Calculated values of maximum shift of a host atom and defect formation energy for point defects in crystals that contain scandium

Listed below are the maximum shift of a host atom and defect formation energy of 8 point defects in crystals that contain scandium, as calculated with PET-OMat-S in UPET 0.3.1.

| crystal | crystal structure | defect | max. shift of a host atom (Å) | defect formation energy (eV) |
|---|---|---|---|---|
| ScAlGa2N4 | P-42m | Al-on-Sc antisite, cell of 32 atoms | 0.15 | 0.0 |
| ScZrGa2Ge2 | Amm2 | Ga vacancy (site 1 of 2), cell of 35 atoms | 0.16 | 0.8 |
| ScAlCS | Pmm2 | Al-on-Sc antisite, cell of 32 atoms | 0.14 | 0.8 |
| ScCo2 | cubic Laves | Co vacancy, cell of 23 atoms | 0.02 | 2.0 |
| GdScSi2 | Amm2 | Si vacancy (site 1 of 2), cell of 27 atoms | 0.13 | 2.2 |
| ScInN2 | R-3m | Sc vacancy, cell of 27 atoms | 0.18 | 8.2 |
| YSc2N3 | C2/m | Y vacancy, cell of 23 atoms | 0.13 | 8.7 |
| YSc4N5 | R-3m | Sc vacancy (site 2 of 2), cell of 29 atoms | 0.17 | 9.1 |

The largest maximum shift of a host atom in the table is found for the Sc vacancy in ScInN2 (0.18 Å), and the smallest maximum shift of a host atom for the Co vacancy in ScCo2 (0.02 Å). When the crystals are compared by maximum shift of a host atom, no consistent pattern in the defect formation energy emerges. The 4 crystals that contain nitrogen have a mean maximum shift of a host atom of 0.16 Å, compared with 0.11 Å for the remaining crystals. The defect energies are stated for neutral defects, with atoms exchanged with the pure elements.